## Computed lattice parameter a, formation energy and band gap of crystals of space group I-4

Calculations with r2SCAN+D3(BJ), run in the unnamed code, gave the lattice parameter a, formation energy and band gap of 9 crystals of space group I-4, which are listed in the table.

\begin{tabular}{lrrr}
\hline
crystal & a (Å) & formation energy (eV/atom) & band gap (eV) \\
\hline
BeCu2GeSe4 & 5.47 & -0.44 & 0.66 \\
NbAsS4 & 5.42 & -0.49 & 0.37 \\
NbPS4 & 5.52 & -0.50 & 0.00 \\
LiIn2AgTe4 & 6.46 & -0.55 & 1.32 \\
NbSbS4 & 5.53 & -0.55 & 0.62 \\
LiIn2AgSe4 & 6.03 & -0.78 & 1.32 \\
LiIn2AgS4 & 5.77 & -0.91 & 1.78 \\
ScAlCuAgS4 & 5.58 & -1.17 & 1.80 \\
ZrHfNbVO8 & 4.99 & -3.27 & 0.83 \\
\hline
\end{tabular}

A higher formation energy tended to go with a smaller band gap in this set. BeCu2GeSe4 did not follow this tendency. Its formation energy was higher than that of NbPS4 (-0.44 eV/atom against -0.50 eV/atom), yet its band gap was larger, at 0.66 eV against 0.00 eV.

The largest band gap in the table was found for ScAlCuAgS4 (1.80 eV), the smallest band gap for NbPS4 (0.00 eV). Among the crystals in the table, 4 contain silver. Their mean band gap came to 1.56 eV, while the remaining crystals averaged 0.50 eV.